Calculated values of density of states near the Fermi level and work function across films that contain titanium

The table below collects the density of states near the Fermi level and work function for 12 films that contain titanium. Every value comes from a PBE calculation carried out in SIESTA 5.4.2. The calculations start from crystal structures that had previously been relaxed with PBEsol.

```
crystal,crystal structure,film,DOS within 0.2 eV of the Fermi level (states/eV per atom),work function (eV)
TiIrSi2(100),Pmn2_1,5.9 Å,0.611,4.45
TiPtSi2(100),Pmn2_1,5.3 Å,0.903,4.27
TiMo2(010),P2_1/m,6.6 Å,1.092,4.22
TiNiGe2(100),Pmn2_1,7.7 Å,0.613,4.11
TiWPC(11-20),R3m,4.7 Å,0.544,4.08
TiNiSi4(11-20),R-3m,3.6 Å,0.480,4.05
TiMoN2(10-10),P-3m1,4.9 Å,0.512,4.02
Ti2ZnSi(110),Pmmm,6.7 Å,1.154,3.92
TiSi2(100),Fddd,3.6 Å,0.620,3.69
TiNi2W(110),P4/mmm,5.6 Å,1.103,3.56
TiSi(010),Cmmm,4.1 Å,0.495,3.36
Ti2O3(0001),R-3c,4.6 Å,0.628,3.13
```

Among the crystals listed, the largest work function belongs to TiIrSi2(100) (4.45 eV) and the smallest work function to Ti2O3(0001) (3.13 eV). The densities of states near the Fermi level do not follow the work functions in any clear way across this set.